For this comparison I took 14 crystals that contain oxygen and calculated their band gap and formation energy with PBEsol, using GPAW.

```
crystal,band gap (eV),formation energy (eV/atom)
Y2O3 (P2_1/m),2.75,-3.6073
Sr3ZrTi2O9 (P4/mmm),1.80,-3.2501
NaNbO3 (R3c),2.66,-2.5815
ZrTiPb2O6 (I4/m),2.04,-2.4373
Nb2WMoO10 (P-4m2),0.00,-2.3185
HfV2PbO6 (Fm-3m),0.00,-1.9182
AgNbO3 (cubic perovskite),1.36,-1.8561
Sc2CO (P-6m2),0.00,-1.8192
CrIn6O12 (R-3),0.90,-1.5597
MoTeO6 (P2_1/m),0.00,-1.3702
Si2SnCO8 (Pmmm),0.00,-1.3301
BaCuO3 (P6_3/mmc),0.00,-1.3092
NaSbO2 (R-3m),0.16,-1.2395
TiSiSb2O (Cm),0.00,-0.7190
```

- TiSiSb2O has the highest formation energy here (−0.7190 eV/atom), while Y2O3 sits at the other end with −3.6073 eV/atom.
- The formation energy and the band gap largely move against each other: the higher the one, the smaller the other, as a rule.
- The rule does not hold for CrIn6O12 compared with Nb2WMoO10. Its formation energy is higher (−1.5597 eV/atom versus −2.3185 eV/atom), but its band gap is larger (0.90 eV versus 0.00 eV).
- A second exception involves NaSbO2 and HfV2PbO6: NaSbO2 has the higher formation energy (−1.2395 eV/atom against −1.9182 eV/atom), yet its band gap of 0.16 eV is larger than the 0.00 eV of HfV2PbO6.